Scope: 19 bismuth-doped crystals that contain tellurium. Quantities: change in volume per atom and distance to the site's neighbours. All were calculated with PBE in VASP 6.6.1.

| crystal | crystal structure | defect | change in volume (%) | mean distance to neighbours (Å) |
|---|---|---|---|---|
| Ba3Zn3P2TeO14 | P321 | Bi-doped, cell of 46 atoms | 3.3 | 2.0135 |
| ZnTe | zinc blende | Bi-doped, cell of 32 atoms | 0.5 | 2.6850 |
| Zn4Te3Se | R3m | Bi-doped, cell of 32 atoms | 0.4 | 2.6940 |
| IrTeSe | R3 | Bi-doped, cell of 24 atoms | 0.5 | 2.7593 |
| ZnHgTeSe | Pmm2 | Bi-doped, cell of 32 atoms | 0.4 | 2.7846 |
| PtTeSe | P3m1 | Bi-doped, cell of 27 atoms | 4.0 | 2.7906 |
| Cd5Te4S | R3m | Bi-doped, cell of 30 atoms | 0.5 | 2.8739 |
| Cd2TeSe | P3m1 | Bi-doped, cell of 36 atoms | 0.5 | 2.8824 |
| CdHgTeS | P2 | Bi-doped, cell of 24 atoms | 0.2 | 2.9668 |
| Te5Se | P2 | Bi-doped, cell of 24 atoms | 0.1 | 3.0121 |
| RuTe2 | Pnnm | Bi-doped, cell of 24 atoms | 6.9 | 3.0130 |
| HgCdTe2 | P-4m2 | Bi-doped, cell of 32 atoms | 2.2 | 3.0672 |
| Cd3Hg2Te5 | R3m | Bi-doped, cell of 30 atoms | 2.4 | 3.0745 |
| Mg2ZnCd3Te6 | C222 | Bi-doped, cell of 24 atoms | 2.5 | 3.1139 |
| GeSb4Te4 | P-3m1 | Bi-doped, cell of 36 atoms | 0.5 | 3.1648 |
| TaTe4 | Cccm | Bi-doped, cell of 30 atoms | 3.8 | 3.1722 |
| SnPbTeS | R3m | Bi-doped, cell of 28 atoms | -1.9 | 3.1770 |
| PbTe | rock salt | Bi-doped, cell of 32 atoms | -0.2 | 3.2219 |
| Ca3TeC | Pm-3m | Bi-doped, cell of 35 atoms | -0.3 | 3.5195 |

Bi-doped RuTe2 has the largest change in volume per atom in the table, at 6.9 %. Bi-doped SnPbTeS has the smallest, at -1.9 %. No clear link between the change in volume per atom and the distance to the site's neighbours appears in these results. For crystals that contain sulfur (3 of them), the average change in volume per atom is -0.4 %. For the others it is 1.7 %.